Table of surface energy and mean nearest-neighbour distance for films that contain palladium

Below are 14 films that contain palladium with their surface energy and mean nearest-neighbour distance. The values come from calculations with MEAM, run in LAMMPS.

| crystal | crystal structure | film | surface energy (J/m²) | mean nearest-neighbour distance (Å) |
|---|---|---|---|---|
| Ni3Pd2(001) | Immm | 6.6 Å | 1.82 | 2.525 |
| Co4Pd3(100) | C2/m | 10.4 Å | 2.20 | 2.549 |
| FePd(11-20) | R-3m | 8.2 Å | 2.02 | 2.582 |
| Co3Pd(110) | Pmmm | 8.3 Å | 1.99 | 2.477 |
| V4Pd5(001) | I4/mmm | 7.4 Å | 2.32 | 2.667 |
| Ti2Pd3(001) | Cmcm | 6.8 Å | 2.17 | 2.674 |
| VPd3(100) | I4/mmm | 3.8 Å | 2.16 | 2.635 |
| CoPd(10-10) | R-3m | 3.8 Å | 1.90 | 2.505 |
| Ni2Pd(100) | Immm | 5.3 Å | 1.82 | 2.473 |
| Cu3Pd(111) | Cu3Au type | 4.3 Å | 1.28 | 2.461 |
| Fe3Pd(111) | Cu3Au type | 8.5 Å | 1.98 | 2.573 |
| NiPd(10-10) | P-3m1 | 4.6 Å | 1.28 | 2.477 |
| Ni5Pd(100) | C2/m | 15.1 Å | 1.90 | 2.478 |
| Ni5Pd2(100) | C2/m | 4.0 Å | 1.90 | 2.475 |

The surface energy and the mean nearest-neighbour distance tend to rise together. A higher surface energy mostly goes with a larger mean nearest-neighbour distance. The tendency does not hold for Co3Pd(110) and Ni3Pd2(001). The surface energy of Co3Pd(110) is higher (1.99 J/m², against 1.82 J/m² for Ni3Pd2(001)). Its mean nearest-neighbour distance is smaller (2.477 Å, against 2.525 Å). Co4Pd3(100) and FePd(11-20) are another exception. Co4Pd3(100) has the higher surface energy (2.20 J/m² against 2.02 J/m²), but its mean nearest-neighbour distance is smaller: 2.549 Å against 2.582 Å.